The table below lists the ionisation energy and minimum direct gap of 11 films that contain germanium, all calculated with LDA in SIESTA 5.4.2. The geometries used here come from an earlier relaxation with PBEsol.

```
crystal       crystal structure                   film  ionisation energy (eV)  minimum direct gap (eV)
Si3Ge(11-20)               P3m1        3.9 Å, H-capped                    5.66                      3.1
TiGeO4(001)              I4_1/a                 10.2 Å                    7.36                      2.7
SiGeN2O(010)                 Cc                 11.3 Å                    6.80                      2.5
Si2Ge(11-20)              P-3m1        5.8 Å, H-capped                    4.83                      1.4
ZnGeN2(100)              Pna2_1                 10.9 Å                    5.64                      1.2
ZnGeP2(110)               I-42d                  7.7 Å                    5.33                      1.0
GeSe(11-20)                 R3m                  9.8 Å                    4.97                      0.8
Ge3N4(0001)                   –  8 Å, N at the surface                    6.11                      0.7
Ge2TeS(010)                  Cm                  9.9 Å                    4.86                      0.7
GeSnTe2(110)             P4/mmm                 12.2 Å                    4.35                      0.5
SiGe3(010)                 Imm2       13.1 Å, H-capped                    4.32                      0.3
```

- The ionisation energy ranges from 4.32 eV for SiGe3(010) up to 7.36 eV for TiGeO4(001).
- There is a tendency, rather than a strict rule, for a higher ionisation energy to accompany a larger minimum direct gap.
- Compare Ge3N4(0001) with Si2Ge(11-20). The ionisation energy is 6.11 eV for Ge3N4(0001) and 4.83 eV for Si2Ge(11-20), so Ge3N4(0001) has the higher ionisation energy, but its minimum direct gap is smaller: 0.7 eV against 1.4 eV.
- The ionisation energy hardly separates Si3Ge(11-20) (5.66 eV) from ZnGeN2(100) (5.64 eV). The minimum direct gap, by contrast, does: 3.1 eV against 1.2 eV.